### Films with (010) faces that contain arsenic: calculated ionisation energy, electron affinity and minimum direct gap

The following table reports calculated ionisation energy, electron affinity and minimum direct gap for 11 films with (010) faces that contain arsenic, obtained with HSE06@PBE in GPAW. Prior to these calculations, the crystal structures were relaxed with r2SCAN.

```
crystal	crystal structure	film	ionisation energy (eV)	electron affinity (eV)	minimum direct gap (eV)
Sr3As4(010)	Fdd2	4.4 Å	3.76	2.10	1.8
AlGa2As2P(010)	Cm	4.0 Å	5.94	3.40	2.8
Al6SbAs3P2(010)	Cm	18.2 Å	5.48	3.51	2.1
Ga2InAs3(010)	Cmc2_1	10.6 Å	5.22	3.77	1.4
AlIn2As3(010)	Imm2	18.9 Å	5.26	3.93	1.3
Al2GaAsP2(010)	Imm2	7.8 Å	5.89	3.95	2.5
AlGaAsP(010)	Cm	17.7 Å	5.70	4.01	2.2
Al4GaSb4As(010)	Cm	6.5 Å	5.28	4.62	0.9
AlGa3As2P2(010)	Cm	5.9 Å	5.72	4.69	1.2
Al2Ga2AsP3(010)	Cm	5.9 Å	5.92	4.76	1.2
Al4AsP3(010)	Cm	5.9 Å	5.95	4.86	1.1
```

- The largest minimum direct gap in the table belongs to AlGa2As2P(010) (2.8 eV) and the smallest minimum direct gap to Al4GaSb4As(010) (0.9 eV).
- In general, the minimum direct gap decreases as the electron affinity increases, so that a larger electron affinity mostly goes with a smaller minimum direct gap.
- Comparing Al2GaAsP2(010) and Sr3As4(010) shows a deviation from this behaviour, since Al2GaAsP2(010) combines a larger electron affinity (3.95 eV against 2.10 eV) with a minimum direct gap that is larger (2.5 eV against 1.8 eV).
- AlGaAsP(010) and Ga2InAs3(010) provide another counterexample, since AlGaAsP(010) combines the larger electron affinity of the two (4.01 eV vs. 3.77 eV) with a minimum direct gap that is larger than that of Ga2InAs3(010) (2.2 eV vs. 1.4 eV).
- AlIn2As3(010) and Al2GaAsP2(010) have nearly the same electron affinity (3.93 eV and 3.95 eV) but clearly different values of the minimum direct gap (1.3 eV and 2.5 eV).